Density, formation energy, lattice parameter a and band gap for a set of crystals of space group I4/mmm that contain tellurium

For each of 7 crystals of space group I4/mmm that contain tellurium, the table lists the density, formation energy, lattice parameter a and band gap. These are computed values, obtained with PBE as implemented in the unnamed code.

\begin{tabular}{lrrrr}
\hline
crystal & density (g/cm³) & formation energy (eV/atom) & a (Å) & band gap (eV) \\
\hline
Na4ZnTe2Cl2 & 3.133 & -1.045 & 5.678 & 0.0 \\
Ba3Zr2Te7 & 5.434 & -1.235 & 5.645 & 0.0 \\
Na4MgTe2Br2 & 3.476 & -1.104 & 5.940 & 0.5 \\
Na4CaTe2Cl2 & 2.951 & -1.374 & 6.152 & 1.1 \\
SrLi2Ta2Te7 & 6.451 & -0.430 & 5.669 & 0.0 \\
Na4MgTe2Cl2 & 3.091 & -1.189 & 5.891 & 0.7 \\
Na4MnTe2Cl2 & 3.247 & -0.996 & 5.738 & 0.0 \\
\hline
\end{tabular}

Of the crystals in the table, SrLi2Ta2Te7 has the highest formation energy (−0.430 eV/atom) and Na4CaTe2Cl2 the lowest (−1.374 eV/atom). As a rule, the formation energy is lower where the band gap is larger, though the rule is not strict. The tendency does not hold for Na4MgTe2Br2 and Ba3Zr2Te7. With 0.5 eV against 0.0 eV, Na4MgTe2Br2 has the larger band gap, but with −1.104 eV/atom against −1.235 eV/atom, its formation energy is higher.

Densities calculated with PBE are usually slightly too low, because the volumes come out slightly larger than measured.